### Table: density and mean nearest-neighbour distance of crystals of two elements

Entries: 10 crystals of two elements. Columns: density and mean nearest-neighbour distance, as calculated with EAM in LAMMPS. Mean atomic mass comes from the formula alone, not from the calculations.

```
crystal  structure  mean atomic mass (u)  density (g/cm³)  mean nearest-neighbour distance (Å)
Al7Pt       I4/mmm                    48             5.04                                 2.80
TiFe2     P6_3/mmc                    53             6.66                                 2.54
NiCu          P2/m                    61             8.84                                 2.51
ZrTi          C2/m                    70             5.70                                 2.97
TaFe3        Fm-3m                    87            11.97                                 2.50
CuAg2       I4/mcm                    93             9.68                                 2.59
Cu2Au       I4/mmm                   108            13.34                                 2.54
W4Mo3         Fmm2                   146            15.35                                 2.74
Ta2Mo       I4/mmm                   153            14.79                                 2.80
FePt3         R-3m                   160            19.11                                 2.63
```

Across these entries the mean atomic mass and the mean nearest-neighbour distance vary without a clear pattern between them.